Values of volume per atom, formation energy and density in crystals that contain selenium

Below are calculated volume per atom, formation energy and density for 12 crystals that contain selenium. The values come from PET-MAD-S 1.6 calculations run in UPET 0.3.1. The mean atomic mass follows directly from the composition and is not a calculated quantity.

| crystal | structure | mean atomic mass (u) | volume per atom (Å³) | formation energy (eV/atom) | density (g/cm³) |
|---|---|---|---|---|---|
| Mg3ZnSe2S2 | I4/mmm | 45 | 18.73 | -1.3242 | 3.99 |
| MgCu3SeS3 | Pm | 49 | 19.26 | -0.5294 | 4.20 |
| PdSe2 | Pa-3 | 88 | 20.49 | -0.2893 | 7.14 |
| PtGe3TeSe3 | P4/mmm | 97 | 21.57 | -0.0536 | 7.48 |
| AlCuSe2 | I-42d | 62 | 21.63 | -0.7569 | 4.77 |
| BaAgSeF | P4/nmm | 86 | 22.57 | -2.3057 | 6.31 |
| Sc4Te2Se | R-3m | 73 | 24.51 | -1.1980 | 4.97 |
| Zn3Te2Se | C222 | 88 | 26.50 | -0.6710 | 5.54 |
| CdHgSeS | R3m | 106 | 27.51 | -0.5177 | 6.40 |
| GaIn6Te6Se | R3m | 115 | 29.02 | -0.3947 | 6.55 |
| Mg2Cd4Te5Se | Pmm2 | 101 | 33.59 | -0.7779 | 5.01 |
| Mg3Cd4Te6Se | R3m | 98 | 33.62 | -0.8189 | 4.82 |

The volume per atom ranges from 18.73 Å³ for Mg3ZnSe2S2 to 33.62 Å³ for Mg3Cd4Te6Se. Across the table, mean atomic mass and volume per atom largely rise together. Compare PtGe3TeSe3 and Sc4Te2Se: mean atomic mass 97 u and 73 u, volume per atom 21.57 Å³ and 24.51 Å³. Despite the higher mean atomic mass, PtGe3TeSe3 has the smaller volume per atom. PdSe2 versus AlCuSe2 is a further counterexample: the mean atomic mass is higher for PdSe2 (88 u against 62 u), whereas the volume per atom is smaller for PdSe2 (20.49 Å³ against 21.63 Å³).